## Calculated minimum direct gaps for crystals that contain zinc

We look at 6 crystals that contain zinc in this table. The minimum direct gaps were calculated with RPBE, using SIESTA. The structures used here come from an earlier relaxation with r2SCAN. The column for mean atomic mass needs no calculation. The formula gives it directly.

| crystal | structure | mean atomic mass (u) | minimum direct gap (eV) |
|---|---|---|---|
| ZnCu2SiTe4 | I-42m | 91.37 | 0.4 |
| Zn2Cd3HgS6 | Cm | 71.75 | 1.3 |
| SrZn2AsP | P4mm | 64.86 | 0.5 |
| ZnPtO3 | Cmcm | 61.69 | 1.5 |
| MgZn4CdO6 | Cm | 41.19 | 1.0 |
| MgZnO2 | C2/m | 30.42 | 2.7 |

Compare the minimum direct gap with the mean atomic mass. On the whole, a larger minimum direct gap comes with a lower mean atomic mass. The tendency does not always hold. For Zn2Cd3HgS6 the minimum direct gap is 1.3 eV, for SrZn2AsP it is 0.5 eV. The mean atomic mass of Zn2Cd3HgS6 is 71.75 u, which is higher than the 64.86 u of SrZn2AsP. The largest minimum direct gap belongs to MgZnO2 (2.7 eV). The smallest minimum direct gap belongs to ZnCu2SiTe4 (0.4 eV). The 3 crystals that contain oxygen have a mean minimum direct gap of 1.7 eV. For the others the mean is 0.7 eV.